### Surface energy, work function and mean nearest-neighbour distance for films that contain tantalum

For each of 11 films that contain tantalum, the file records the surface energy, work function and mean nearest-neighbour distance as calculated with PBEsol using GPAW 26.7.0.

| crystal | crystal structure | film | surface energy (J/m²) | work function (eV) | mean nearest-neighbour distance (Å) |
|---|---|---|---|---|---|
| Hf2TaC3(100) | C2/m | 20.4 Å | 1.846 | 3.8 | 2.2246 |
| TaNbCS(010) | Imm2 | 9.5 Å | 2.627 | 4.6 | 2.2618 |
| TaSi3C4(11-20) | P3m1 | 7.8 Å | 2.389 | 4.3 | 1.8662 |
| TaVRu2(110) | P4/mmm | 10.3 Å | 2.897 | 4.7 | 2.5581 |
| TaC(001) | rock salt | 4.4 Å | 2.018 | 3.3 | 2.1445 |
| TiTaC2(110) | P4/mmm | 6.6 Å | 1.779 | 3.7 | 2.1343 |
| TaMo(010) | Cmmm | 6.9 Å | 2.893 | 4.8 | 2.7209 |
| TaNbP2(110) | Pmm2 | 5.9 Å | 2.561 | 4.0 | 2.4534 |
| Ta2VC3(010) | Immm | 4.4 Å | 1.866 | 3.6 | 2.0943 |
| TaWC2(010) | C2/m | 6.2 Å | 3.076 | 4.5 | 2.0837 |
| TaSi2(001) | I4/mmm | 4.1 Å | 2.262 | 4.4 | 2.5127 |

Of the crystals listed, TiTaC2(110) has the lowest surface energy (1.779 J/m²) and TaWC2(010) the highest (3.076 J/m²). Sorting the table by work function shows that the surface energy is mostly higher where the work function is larger, though not in every case. Hf2TaC3(100) and TaC(001) go against this tendency. The work function of Hf2TaC3(100) is larger (3.8 eV compared with 3.3 eV), but its surface energy, at 1.846 J/m², is lower than the 2.018 J/m² of TaC(001). TaMo(010) and TaWC2(010) also run against the trend. At 4.8 eV, the work function of TaMo(010) is larger than that of TaWC2(010), which is 4.5 eV. Even so, TaMo(010) has the lower surface energy: 2.893 J/m², compared with 3.076 J/m² for TaWC2(010). Averaged over the 7 entries that contain carbon, the surface energy is 2.229 J/m², compared with 2.653 J/m² for the rest.